## Minimum direct gaps of crystals that contain oxygen

The table lists minimum direct gaps for 15 crystals that contain oxygen, calculated with SCAN in GPAW. All structures used here come from a prior relaxation with PBEsol. The mean atomic mass is not a result of the calculations. It follows directly from the formula.

```json
[
  {"crystal": "CO2", "structure": "P6_322", "minimum direct gap (eV)": 6.45, "mean atomic mass (u)": 14.67},
  {"crystal": "SiO2", "structure": "Ima2", "minimum direct gap (eV)": 6.61, "mean atomic mass (u)": 20.03},
  {"crystal": "SiO2", "structure": "P3_221", "minimum direct gap (eV)": 6.75, "mean atomic mass (u)": 20.03},
  {"crystal": "Si2N2O", "structure": "Cmc2_1", "minimum direct gap (eV)": 5.54, "mean atomic mass (u)": 20.04},
  {"crystal": "Na2CaOF2", "structure": "P4/mmm", "minimum direct gap (eV)": 2.45, "mean atomic mass (u)": 23.34},
  {"crystal": "Si3GeO8", "structure": "C2", "minimum direct gap (eV)": 5.45, "mean atomic mass (u)": 23.74},
  {"crystal": "Li2ScInO4", "structure": "P-3m1", "minimum direct gap (eV)": 2.85, "mean atomic mass (u)": 29.71},
  {"crystal": "KSrGeO3F", "structure": "P-6m2", "minimum direct gap (eV)": 3.19, "mean atomic mass (u)": 38.05},
  {"crystal": "LaLuAl2O6", "structure": "R32", "minimum direct gap (eV)": 5.62, "mean atomic mass (u)": 46.38},
  {"crystal": "Zr2HfO6", "structure": "I4/mmm", "minimum direct gap (eV)": 4.23, "mean atomic mass (u)": 50.77},
  {"crystal": "ScInAg2O4", "structure": "P-3m1", "minimum direct gap (eV)": 2.06, "mean atomic mass (u)": 54.94},
  {"crystal": "RbLiTa2O6", "structure": "Pmm2", "minimum direct gap (eV)": 2.74, "mean atomic mass (u)": 55.03},
  {"crystal": "LuNbO4", "structure": "P-4m2", "minimum direct gap (eV)": 2.40, "mean atomic mass (u)": 55.31},
  {"crystal": "Cs2TaNbO6", "structure": "Fm-3m", "minimum direct gap (eV)": 1.99, "mean atomic mass (u)": 63.57},
  {"crystal": "CsCuO", "structure": "Cmcm", "minimum direct gap (eV)": 1.37, "mean atomic mass (u)": 70.82}
]
```

In most pairs, the crystal with the higher mean atomic mass has the smaller minimum direct gap. Compare LaLuAl2O6 with Na2CaOF2. With 46.38 u, LaLuAl2O6 has a higher mean atomic mass than Na2CaOF2 (23.34 u), and still its minimum direct gap of 5.62 eV is larger than that of Na2CaOF2, which is 2.45 eV. The 4 crystals that contain silicon have a mean minimum direct gap of 6.09 eV. The others average 3.21 eV.